**Crystals of the Cu3Au type: transverse speed of sound, shear modulus and minimum optical phonon frequency**

For 21 crystals of the Cu3Au type, we calculated the transverse speed of sound, shear modulus and minimum optical phonon frequency with PBE, using VASP. The results are collected in the table below.

```json
[
  {"crystal": "Co3Ru", "transverse speed of sound (km/s)": 3.4, "shear modulus (GPa)": 119.39, "min. optical phonon at Γ (cm⁻¹)": 174.81},
  {"crystal": "GaNi3", "transverse speed of sound (km/s)": 2.9, "shear modulus (GPa)": 76.52, "min. optical phonon at Γ (cm⁻¹)": 170.43},
  {"crystal": "TaCo3", "transverse speed of sound (km/s)": 3.3, "shear modulus (GPa)": 137.87, "min. optical phonon at Γ (cm⁻¹)": 164.95},
  {"crystal": "Ni3Pt", "transverse speed of sound (km/s)": 2.7, "shear modulus (GPa)": 91.09, "min. optical phonon at Γ (cm⁻¹)": 150.01},
  {"crystal": "Ni3Sb", "transverse speed of sound (km/s)": 2.6, "shear modulus (GPa)": 62.10, "min. optical phonon at Γ (cm⁻¹)": 140.14},
  {"crystal": "NbRu3", "transverse speed of sound (km/s)": 3.4, "shear modulus (GPa)": 129.88, "min. optical phonon at Γ (cm⁻¹)": 134.17},
  {"crystal": "Pd3Ir", "transverse speed of sound (km/s)": 2.4, "shear modulus (GPa)": 84.40, "min. optical phonon at Γ (cm⁻¹)": 132.07},
  {"crystal": "Al3Rh", "transverse speed of sound (km/s)": 2.9, "shear modulus (GPa)": 45.33, "min. optical phonon at Γ (cm⁻¹)": 130.27},
  {"crystal": "MgPd3", "transverse speed of sound (km/s)": 2.1, "shear modulus (GPa)": 39.50, "min. optical phonon at Γ (cm⁻¹)": 129.38},
  {"crystal": "HfIr3", "transverse speed of sound (km/s)": 2.8, "shear modulus (GPa)": 157.10, "min. optical phonon at Γ (cm⁻¹)": 128.11},
  {"crystal": "ScGa3", "transverse speed of sound (km/s)": 2.4, "shear modulus (GPa)": 35.93, "min. optical phonon at Γ (cm⁻¹)": 123.62},
  {"crystal": "Mg3Sn", "transverse speed of sound (km/s)": 2.6, "shear modulus (GPa)": 23.14, "min. optical phonon at Γ (cm⁻¹)": 122.99},
  {"crystal": "Fe3Sn", "transverse speed of sound (km/s)": 2.6, "shear modulus (GPa)": 59.23, "min. optical phonon at Γ (cm⁻¹)": 119.92},
  {"crystal": "NiAg3", "transverse speed of sound (km/s)": 1.7, "shear modulus (GPa)": 29.59, "min. optical phonon at Γ (cm⁻¹)": 107.75},
  {"crystal": "ZnPt3", "transverse speed of sound (km/s)": 2.0, "shear modulus (GPa)": 69.27, "min. optical phonon at Γ (cm⁻¹)": 103.25},
  {"crystal": "MgAg3", "transverse speed of sound (km/s)": 1.8, "shear modulus (GPa)": 27.40, "min. optical phonon at Γ (cm⁻¹)": 96.01},
  {"crystal": "Al3Ag", "transverse speed of sound (km/s)": 2.1, "shear modulus (GPa)": 19.46, "min. optical phonon at Γ (cm⁻¹)": 88.40},
  {"crystal": "ScIn3", "transverse speed of sound (km/s)": 1.8, "shear modulus (GPa)": 21.48, "min. optical phonon at Γ (cm⁻¹)": 85.64},
  {"crystal": "InAg3", "transverse speed of sound (km/s)": 1.5, "shear modulus (GPa)": 20.63, "min. optical phonon at Γ (cm⁻¹)": 84.56},
  {"crystal": "Pt3Sn", "transverse speed of sound (km/s)": 1.9, "shear modulus (GPa)": 59.99, "min. optical phonon at Γ (cm⁻¹)": 82.64},
  {"crystal": "InCd3", "transverse speed of sound (km/s)": 0.8, "shear modulus (GPa)": 4.47, "min. optical phonon at Γ (cm⁻¹)": 52.70}
]
```

At the top of the range in minimum optical phonon frequency sits Co3Ru with 174.81 cm⁻¹, and at the bottom InCd3 with 52.70 cm⁻¹. As a rule, the minimum optical phonon frequency tends to be higher where the transverse speed of sound is higher. An example that does not fit is Fe3Sn, whose transverse speed of sound (2.6 km/s) is higher than that of MgPd3 (2.1 km/s), although its minimum optical phonon frequency (119.92 cm⁻¹) is lower than that of MgPd3 (129.38 cm⁻¹). Splitting the table helps here: 3 crystals contain indium, with a mean minimum optical phonon frequency of 74.30 cm⁻¹, while the other crystals average 127.72 cm⁻¹.